### Properties of films that contain magnesium: mean nearest-neighbour distance, minimum direct gap and surface energy

The table lists the mean nearest-neighbour distance, minimum direct gap and surface energy of 7 films that contain magnesium, as calculated with LDA in CP2K.

```json
[
  {"crystal": "Mg3Zn2O5(010)", "crystal structure": "Immm", "film": "4.2 Å", "mean nearest-neighbour distance (Å)": 2.0996, "minimum direct gap (eV)": 2.216, "surface energy (J/m²)": 1.1},
  {"crystal": "MgZnO2(110)", "crystal structure": "P4/mmm", "film": "8.6 Å", "mean nearest-neighbour distance (Å)": 2.1006, "minimum direct gap (eV)": 2.734, "surface energy (J/m²)": 1.0},
  {"crystal": "MgSnO3(0001)", "crystal structure": "R-3", "film": "14.1 Å", "mean nearest-neighbour distance (Å)": 1.9951, "minimum direct gap (eV)": 3.106, "surface energy (J/m²)": 1.2},
  {"crystal": "Mg2C(111)", "crystal structure": "antifluorite", "film": "15.7 Å", "mean nearest-neighbour distance (Å)": 2.3329, "minimum direct gap (eV)": 1.120, "surface energy (J/m²)": 0.9},
  {"crystal": "MgO(110)", "crystal structure": "zinc blende", "film": "9.6 Å", "mean nearest-neighbour distance (Å)": 1.9292, "minimum direct gap (eV)": 2.821, "surface energy (J/m²)": 1.7},
  {"crystal": "MgTe(10-10)", "crystal structure": "NiAs type", "film": "7.2 Å", "mean nearest-neighbour distance (Å)": 2.9097, "minimum direct gap (eV)": 1.720, "surface energy (J/m²)": 0.6},
  {"crystal": "MgF2(001)", "crystal structure": "rutile", "film": "7.7 Å", "mean nearest-neighbour distance (Å)": 1.9141, "minimum direct gap (eV)": 5.845, "surface energy (J/m²)": 1.4}
]
```

Crystals with a larger minimum direct gap mostly have a smaller mean nearest-neighbour distance. Not all crystals follow this pattern. For MgZnO2(110), the minimum direct gap is 2.734 eV and thus larger than the 2.216 eV of Mg3Zn2O5(010), while the mean nearest-neighbour distance of MgZnO2(110) (2.1006 Å) is larger than that of Mg3Zn2O5(010) (2.0996 Å). MgF2(001) shows the largest minimum direct gap of the table and Mg2C(111) the smallest.